**Calculated elastic constant C12, lattice parameter a, longitudinal speed of sound and Debye temperature for a set of crystals of the Cu3Au type**

For 13 crystals of the Cu3Au type, the elastic constant C12, lattice parameter a, longitudinal speed of sound and Debye temperature given here were obtained from calculations with PBE, performed in CP2K.

| crystal | C12 (GPa) | a (Å) | longitudinal speed of sound (km/s) | elastic Debye temperature (K) |
|---|---|---|---|---|
| InCd3 | 29 | 4.5990 | 2.321 | 83.4 |
| Au3Pd | 141 | 4.0999 | 3.331 | 163.3 |
| YIn3 | 38 | 4.6609 | 3.480 | 209.8 |
| ZnPt3 | 183 | 3.9331 | 4.185 | 272.9 |
| LuPd3 | 109 | 4.0937 | 4.221 | 285.9 |
| YGa3 | 42 | 4.2884 | 4.278 | 296.0 |
| AlPt3 | 179 | 3.9164 | 4.642 | 329.2 |
| Ti3Ag | 97 | 4.0996 | 4.694 | 212.1 |
| MgZr3 | 61 | 4.5003 | 4.972 | 319.3 |
| NbZn3 | 86 | 3.9481 | 5.272 | 402.6 |
| NbIr3 | 215 | 3.9177 | 5.696 | 449.4 |
| Ni3Ge | 142 | 3.5947 | 5.767 | 450.2 |
| NbRu3 | 210 | 3.9088 | 6.328 | 462.4 |

Among the crystals in the table, YIn3 has the largest lattice parameter a, at 4.6609 Å, and Ni3Ge has the smallest lattice parameter a, at 3.5947 Å. A larger lattice parameter a is, for the most part, accompanied by a lower elastic constant C12.

One deviation concerns Au3Pd and NbZn3. The lattice parameter a is larger for Au3Pd, at 4.0999 Å against 3.9481 Å, but the elastic constant C12 of Au3Pd, 141 GPa, is higher than that of NbZn3, 86 GPa. In the comparison of NbIr3 with Ni3Ge, the expected relation is again not observed: NbIr3 shows the larger lattice parameter a (3.9177 Å versus 3.5947 Å), and yet its elastic constant C12 of 215 GPa is higher than the value of 142 GPa for Ni3Ge. With lattice parameters a of 3.9481 Å and 3.9177 Å, NbZn3 and NbIr3 are nearly alike in this respect. Their elastic constants C12, however, are 86 GPa and 215 GPa respectively.